This section reports the maximum atomic spin moment and band gap on the k-point mesh of 12 crystals that contain potassium. The values were computed at the PBE+U level using VASP. Zero stands for any gap under 0.1 eV.

| crystal | structure | max. spin moment of an atom (μB) | gap on the k-point mesh (eV) |
|---|---|---|---|
| KNaMn2O3 | P2_12_12_1 | 4.51 | 1.3 |
| K2MgVF7 | Imma | 1.89 | 2.6 |
| KCoBO3 | P2_12_12_1 | 2.70 | 3.0 |
| K3V2NiO8 | P-3m1 | 1.81 | 0.0 |
| KCrAgF6 | Imma | 2.83 | 0.0 |
| KNaCoF5 | C2/m | 3.24 | 2.3 |
| K3CoNiO4 | Cmcm | 1.79 | 2.0 |
| KGdC2O6 | C2/c | 6.84 | 4.0 |
| K2Co2B2O7 | P-31c | 3.01 | 0.5 |
| K3NiF5 | P4/mbm | 1.78 | 3.2 |
| Rb2KFeF6 | Fm-3m | 4.42 | 4.2 |
| K2CoNiO3 | C2/c | 2.63 | 1.8 |

In this table, the maximum atomic spin moment and the band gap on the k-point mesh show no clear relation. The maximum atomic spin moment ranges from 1.78 μB for K3NiF5 to 6.84 μB for KGdC2O6.